# Computed outward shift of the neighbours, maximum gap near the Fermi level, maximum shift of a host atom and defect formation energy for point defects in crystals that contain tellurium

The following table contains calculated values of the outward shift of the neighbours, maximum gap near the Fermi level, maximum shift of a host atom and defect formation energy for 10 point defects in crystals that contain tellurium. The calculations were performed in VASP 6.6.1 with PBEsol.

| crystal | crystal structure | defect | mean outward shift of neighbours (Å) | max. gap near the Fermi level (eV) | max. shift of a host atom (Å) | defect formation energy (eV) |
|---|---|---|---|---|---|---|
| GeSn4Te4Se | R3m | Ge-on-Sn antisite (site 4 of 4), cell of 30 atoms | -0.098 | 0.21 | 0.1 | 0.461 |
| Sn2Pb3Te4Se | R3m | Pb vacancy (site 2 of 3), cell of 29 atoms | 0.063 | 0.46 | 0.1 | 1.536 |
| Cd4Te2SeS | Pm | Te-on-S antisite, cell of 32 atoms | 0.222 | 0.22 | 0.2 | 0.347 |
| Cd2TeSe | R3m | Te-on-Cd antisite (next to 3 Se and 1 Te), cell of 28 atoms | 0.136 | 0.48 | 0.2 | 2.355 |
| ZnTe | zinc blende | Te-on-Zn antisite, cell of 32 atoms | 0.301 | 0.86 | 0.4 | 1.817 |
| Sb2Te2Se | – | Te-on-Se antisite, sheet, cell of 35 atoms | 0.035 | 0.77 | 0.1 | 0.200 |
| BiSbTe3 | – | Bi-on-Te antisite (next to 2 Bi and 1 Sb), sheet, cell of 20 atoms | -0.088 | 0.64 | 0.1 | 1.045 |
| ScBiSb2Te6 | – | Te vacancy (site 4 of 6), sheet, cell of 19 atoms | -0.129 | 0.24 | 0.3 | 1.933 |
| Zn3Te2Se | I-4m2 | Se vacancy, cell of 29 atoms | 0.027 | 1.45 | 0.8 | 3.329 |
| MgHgTe2 | R3m | Te vacancy (next to 1 Hg and 3 Mg), cell of 27 atoms | -0.247 | 0.57 | 1.7 | 2.132 |

At 0.301 Å, the outward shift of the neighbours of the Te-on-Zn antisite in ZnTe is the largest in this set. That of the Te vacancy in MgHgTe2, at -0.247 Å, is the smallest. The values of defect formation energy do not follow those of outward shift of the neighbours in any recognizable pattern here. The defects are neutral, and their energies refer to atoms exchanged with the pure elements.